Table of density of states near the Fermi level and work function for films that contain tantalum

Using PBE+rVV10L in VASP, we calculate the density of states near the Fermi level and work function for each of 7 films that contain tantalum. The table shows the values. A relaxation with PBEsol provides the crystal structures for these calculations.

| crystal | crystal structure | film | DOS within 0.2 eV of the Fermi level (states/eV per atom) | work function (eV) |
|---|---|---|---|---|
| TiTa3Nb2(100) | – | 10 Å, Ti at the surface | 0.966 | 3.620 |
| TaNbN(100) | P4/nmm | 7.8 Å | 0.751 | 3.778 |
| TaNb(100) | – | 10 Å, Nb at the surface | 0.892 | 3.790 |
| ScTaGa2As2(110) | F222 | 6.6 Å | 0.372 | 4.215 |
| TaNb3N4(10-10) | – | 10 Å, Ta at the surface | 0.456 | 4.221 |
| Ta2CoRu(110) | P4/mmm | 8.5 Å | 0.933 | 4.527 |
| TiTaSi(001) | – | 7 Å, Ta at the surface | 1.128 | 4.739 |

TiTaSi(001) has the highest density of states near the Fermi level in the table, 1.128 states/eV per atom, and ScTaGa2As2(110) has the lowest density of states near the Fermi level, 0.372 states/eV per atom. No clear tendency connects work function and density of states near the Fermi level in the table.